Listed are 13 films that contain sulfur with their electron affinity and minimum direct gap, as calculated with TPSS in VASP. The crystal structures were relaxed beforehand with PBEsol.

| crystal | crystal structure | film | electron affinity (eV) | minimum direct gap (eV) |
|---|---|---|---|---|
| ZnCd2SeS2(100) | I-4m2 | 6.1 Å | 3.819 | 1.76 |
| PbS(001) | rock salt | 17.7 Å | 3.328 | 1.01 |
| Ge2TeS(010) | Cm | 8.0 Å | 4.003 | 0.91 |
| BaSn2PbS4(010) | – | 12 Å, Pb at the surface | 3.015 | 1.93 |
| BeCdSeS(11-20) | R3m | 5.8 Å | 3.629 | 2.40 |
| BiS2(001) | C2/m | 4.4 Å | 3.901 | 1.71 |
| Pb2SeS(110) | P4/mmm | 6.0 Å | 2.880 | 1.44 |
| MgCd2S3(11-20) | P3m1 | 4.1 Å | 3.457 | 2.76 |
| Zn2SeS(11-20) | R3m | 3.9 Å | 3.050 | 2.89 |
| MgZn3SeS3(010) | Cm | 5.8 Å | 3.122 | 2.99 |
| BaSnS2(010) | – | 12 Å, Ba at the surface | 1.798 | 1.99 |
| MgZn3Se2S2(11-20) | P3m1 | 9.8 Å | 3.337 | 2.53 |
| Ti2SO3(001) | – | 9 Å, S at the surface | 5.169 | 2.28 |

No consistent connection between electron affinity and minimum direct gap appears in the table. The electron affinity of PbS(001) (3.328 eV) is close to that of MgZn3Se2S2(11-20) (3.337 eV), while the minimum direct gap is 1.01 eV and 2.53 eV respectively. Among these crystals the electron affinity is largest for Ti2SO3(001) (5.169 eV) and smallest for BaSnS2(010) (1.798 eV).